Calculated values of minimum direct gap, density and volume per atom are reported here for 17 crystals of space group R3m. They were obtained with CP2K at the PBE level.

| crystal | minimum direct gap (eV) | density (g/cm³) | volume per atom (Å³) |
|---|---|---|---|
| CaScTlN2 | 1.959 | 6.40 | 16.460 |
| Zn3Cd4Te6Se | 0.420 | 5.41 | 32.647 |
| Zn3AlInO6 | 1.258 | 5.45 | 12.009 |
| SrHfO3 | 4.217 | 7.44 | 14.023 |
| GaInP2 | 0.466 | 4.29 | 23.850 |
| Ga5As3P2 | 0.471 | 4.64 | 22.755 |
| HfZnP2 | 1.572 | 5.49 | 23.139 |
| SrZrHfPbO6 | 3.681 | 7.52 | 14.594 |
| ScAl2InN4 | 2.439 | 5.39 | 10.395 |
| NaSbSeS | 1.118 | 4.25 | 24.993 |
| Al2Ga2AsP3 | 1.302 | 3.47 | 21.620 |
| GeSnCO | 1.491 | 5.90 | 15.431 |
| Y2CdP2Br2 | 0.548 | 4.03 | 30.156 |
| KIO3 | 2.068 | 3.78 | 18.795 |
| SiPbC2 | 1.614 | 7.54 | 14.282 |
| KSe3Br | 1.032 | 3.23 | 36.568 |
| KClO3 | 5.146 | 2.24 | 18.137 |

The volume per atom ranges from 10.395 Å³ for ScAl2InN4 to 36.568 Å³ for KSe3Br. On the whole, the minimum direct gap tends to be smaller where the volume per atom is larger. KIO3 and Zn3AlInO6 depart from this trend: KIO3 has the larger volume per atom (18.795 Å³ against 12.009 Å³), yet its minimum direct gap is larger (2.068 eV against 1.258 eV). SrHfO3 and SiPbC2 have almost the same volume per atom (14.023 Å³ and 14.282 Å³) but clearly different values of minimum direct gap (4.217 eV and 1.614 eV).

The densities reported here may be slightly low, as PBE usually yields volumes a little larger than measured.